Crystals of space group P-3m1: calculated longitudinal speed of sound, elastic constant C33 and Fermi velocity

For 6 crystals of space group P-3m1, the longitudinal speed of sound, elastic constant C33 and Fermi velocity given below were obtained from PBE calculations performed with SIESTA.

| crystal | longitudinal speed of sound (km/s) | C33 (GPa) | mean Fermi velocity (×10⁵ m/s) |
|---|---|---|---|
| TaNbC2 | 7.00 | 639.97 | 4.31 |
| TaMoC2 | 7.16 | 639.64 | 3.85 |
| ScTaS2 | 5.89 | 277.55 | 3.21 |
| Ta2Mo | 4.54 | 268.58 | 4.54 |
| ZnPtGe2 | 3.60 | 174.14 | 7.64 |
| Al3Cu | 5.95 | 145.08 | 10.06 |

For most of the crystals, a higher elastic constant C33 goes together with a lower Fermi velocity. An exception is TaNbC2: its elastic constant C33 (639.97 GPa) is higher than that of ScTaS2 (277.55 GPa), yet its Fermi velocity (4.31 ×10⁵ m/s) is higher than that of ScTaS2 (3.21 ×10⁵ m/s). Of all entries, Al3Cu shows the highest Fermi velocity, 10.06 ×10⁵ m/s, and ScTaS2 the lowest, 3.21 ×10⁵ m/s.